Using UPET with PET-OMat-S, we computed the Debye temperature, Poisson's ratio and estimated Vickers hardness of 16 crystals that contain arsenic. The table summarizes the results.

\begin{tabular}{lrrrr}
\hline
crystal & structure & elastic Debye temperature (K) & Poisson's ratio & estimated Vickers hardness (GPa) \\
\hline
Al2Ga2AsP3 & Fmm2 & 430.8 & 0.2449 & 7 \\
Al6As5P & Cm & 402.6 & 0.2553 & 6 \\
Al2Ga4As3P3 & Cm & 382.9 & 0.2425 & 6 \\
Al2Ga4As3P3 & P1 & 382.3 & 0.2415 & 6 \\
Al5InAs5P & Cm & 362.8 & 0.2581 & 6 \\
Al8GaInAs10 & Cm & 353.7 & 0.2531 & 6 \\
Al3GaSbAs2P & Cm & 352.0 & 0.2540 & 6 \\
Al3Ga2InAs5P & Cm & 339.5 & 0.2514 & 6 \\
AlGa4As5 & R3m & 328.1 & 0.2363 & 6 \\
AlGa5As6 & P3m1 & 326.6 & 0.2348 & 6 \\
Al2InAs3 & P3m1 & 314.6 & 0.2631 & 5 \\
AlInAs2 & P-4m2 & 290.5 & 0.2681 & 5 \\
AlIn2As2P & Cm & 290.1 & 0.2685 & 5 \\
Ga2In2As3N & Pm & 279.1 & 0.2795 & 5 \\
In3As2P & Imm2 & 252.7 & 0.2702 & 4 \\
AlIn3SbAs3 & R3m & 234.9 & 0.2799 & 4 \\
\hline
\end{tabular}

In this set, the Poisson's ratio is highest for AlIn3SbAs3 (0.2799) and lowest for AlGa5As6 (0.2348). On the whole, entries whose Poisson's ratio is higher show a lower estimated Vickers hardness. Despite a Poisson's ratio of 0.2449, higher than the 0.2348 of AlGa5As6, Al2Ga2AsP3 has an estimated Vickers hardness of 7 GPa, which is higher than the 6 GPa of AlGa5As6. For the 9 crystals that contain indium, the mean Poisson's ratio is 0.2658, compared with 0.2442 for all other entries.